## Table of work function and density of states near the Fermi level for films with (010) faces

The table lists the work function and density of states near the Fermi level of 17 films with (010) faces, calculated with PBE in CP2K. Structures used here come from an earlier relaxation with PBEsol.

| crystal | crystal structure | film | work function (eV) | DOS within 0.2 eV of the Fermi level (states/eV per atom) |
|---|---|---|---|---|
| LiCo2CuSi4(010) | – | 11 Å, Li at the surface | 2.52 | 0.4 |
| HfTi3N2(010) | Amm2 | 7.0 Å | 3.35 | 0.8 |
| Hf2TiMoC4(010) | C2/m | 7.9 Å | 3.56 | 0.3 |
| MnFeCo(010) | – | 8 Å, Mn at the surface | 3.86 | 1.1 |
| ZrHfC2(010) | Pmmn | 7.0 Å | 3.89 | 0.2 |
| Hf2TiC3(010) | Cmmm | 6.8 Å | 4.24 | 0.2 |
| VWSi4(010) | Cmmm | 15.6 Å | 4.38 | 0.5 |
| VW2Si6(010) | Immm | 7.8 Å | 4.42 | 0.7 |
| WSiGe(010) | Pmmn | 12.0 Å | 4.52 | 0.6 |
| WMo2(010) | Fmmm | 11.1 Å | 4.62 | 0.8 |
| TiNbSi4(010) | Amm2 | 3.5 Å | 4.75 | 0.9 |
| Ni2SiGe(010) | P2_1/m | 10.1 Å | 4.75 | 0.4 |
| FeCo(010) | – | 10 Å, Fe at the surface | 4.78 | 0.8 |
| TiW4(010) | Fmmm | 6.7 Å | 4.79 | 1.1 |
| Ni2Si(010) | Pnma | 3.7 Å | 4.88 | 1.0 |
| RhWS2O2(010) | Cmmm | 8.0 Å | 5.39 | 0.6 |
| Ge3Sn3S4O8(010) | – | 7 Å, S at the surface | 5.62 | 0.1 |

Within this table, the density of states near the Fermi level does not follow the work function in any clear way. Although their work functions are close (3.86 eV for MnFeCo(010), 3.89 eV for ZrHfC2(010)), the density of states near the Fermi level of MnFeCo(010) is 1.1 states/eV per atom and that of ZrHfC2(010) is 0.2 states/eV per atom. The 3 crystals that contain carbon have a mean density of states near the Fermi level of 0.2 states/eV per atom, the others one of 0.7 states/eV per atom.